# Crystals of space group P4/mmm that contain tungsten: formation energy, lattice parameter a and density

The table below covers 6 crystals of space group P4/mmm that contain tungsten. The formation energy, lattice parameter a and density in it were calculated with WC, using SIESTA. The mean atomic mass is set by the formula alone, and the calculations don't enter into it.

```
crystal   formation energy (eV/atom)  a (Å)  mean atomic mass (u)  density (g/cm³)
Na2TiWO6                       -2.58  3.855                    37             5.37
TaCo6W                         -0.19  3.578                    90            13.04
Ta3Al5W2                       -0.09  2.775                   105            10.86
NiW                             0.06  2.650                   121            15.49
Ta3Ru5W2                       -0.10  2.921                   142            15.41
Ta3Pt5W2                       -0.46  2.765                   189            20.04
```

For lattice parameter a, the two ends are Na2TiWO6 at 3.855 Å and NiW at 2.650 Å. There's a tendency here in the other direction. Where the density is higher, the lattice parameter a is usually smaller. Not every crystal fits, though. TaCo6W has a density of 13.04 g/cm³ against 10.86 g/cm³ for Ta3Al5W2, but its lattice parameter a, at 3.578 Å, is larger than the 2.775 Å of Ta3Al5W2.